All maximum atomic spin moment and substitution energy values for the 8 point defects in crystals that contain zinc below were calculated in the unnamed plane-wave code at the r2SCAN+rVV10 level.

```
crystal     crystal structure                      defect  max. spin moment of an atom (μB)  substitution energy (eV)
Cu2ZnSnS4                 I-4  Mn-doped, cell of 32 atoms                             4.248                    −0.264
Zn3Hg2Se5                 R3m  Fe-doped, cell of 30 atoms                             3.444                     1.198
ZnHgSn2Sb4                I-4  Fe-doped, cell of 32 atoms                             3.398                     1.427
ZnSnP2                  I-42d   W-doped, cell of 32 atoms                             1.036                     1.825
ZnGeN2                   P3m1  Sb-doped, cell of 36 atoms                             0.142                     2.433
Mg3Zn2CdO6               P31m  Cu-doped, cell of 36 atoms                             0.634                     2.755
ZnO                 rock salt  Ag-doped, cell of 32 atoms                             0.314                     3.735
ZnS                    P6_3mc  As-doped, cell of 32 atoms                             0.370                     4.285
```

There is a general tendency for the maximum atomic spin moment to be smaller in crystals whose substitution energy is higher. This is not without exceptions. As-doped ZnS, whose substitution energy of 4.285 eV is higher than that of Sb-doped ZnGeN2 (2.433 eV), has a maximum atomic spin moment of 0.370 μB, which is larger than the 0.142 μB of Sb-doped ZnGeN2.